Crystals that contain selenium: band gap and mean nearest-neighbour distance

The table lists the band gap and mean nearest-neighbour distance of 10 crystals that contain selenium. We calculate all values with r2SCAN in the unnamed code.

```
crystal,band gap (eV),mean nearest-neighbour distance (Å)
MgHgTeSe (R3m),0.669,2.69
TiSe2 (rutile),0.000,2.49
NbPSe (Immm),0.000,2.53
Zr5Se4 (I4/m),0.000,2.77
KLaZr2Se6 (P4/mmm),0.254,2.81
CdSe (zinc blende),1.039,2.66
PdSe (P4_2/mmc),0.000,2.45
Ba2HfSe4 (I4/mmm),0.836,2.79
BaSr3H6Se12N2 (P-6),0.189,1.90
GaInSe2 (P4/mmm),0.000,2.84
```

For this set of crystals, knowing the mean nearest-neighbour distance tells us little about the band gap. With a mean nearest-neighbour distance of 2.77 Å for Zr5Se4 and 2.79 Å for Ba2HfSe4, the two crystals are almost equal in this respect, yet the band gap is 0.000 eV for Zr5Se4 and 0.836 eV for Ba2HfSe4.